This table gives the band gaps of 12 crystals with the cubic perovskite structure. The values come from HSE06 calculations run in the unnamed code. These calculations start from structures relaxed with r2SCAN. The mean atomic mass was taken from the formula, not from the calculations.

| crystal | mean atomic mass (u) | band gap (eV) |
|---|---|---|
| BaPbO3 | 79 | 0.0 |
| TaAgO3 | 67 | 3.4 |
| RbTaO3 | 63 | 3.4 |
| SrHfO3 | 63 | 5.4 |
| BaSnO3 | 61 | 2.5 |
| SrRuO3 | 47 | 0.0 |
| LiTaO3 | 47 | 3.8 |
| BaTiO3 | 47 | 3.2 |
| ZnAgF3 | 46 | 3.8 |
| SrGeO3 | 42 | 2.0 |
| SrVO3 | 37 | 0.0 |
| KZnF3 | 32 | 6.4 |

Knowing the band gap of a crystal here gives no clear hint about its mean atomic mass.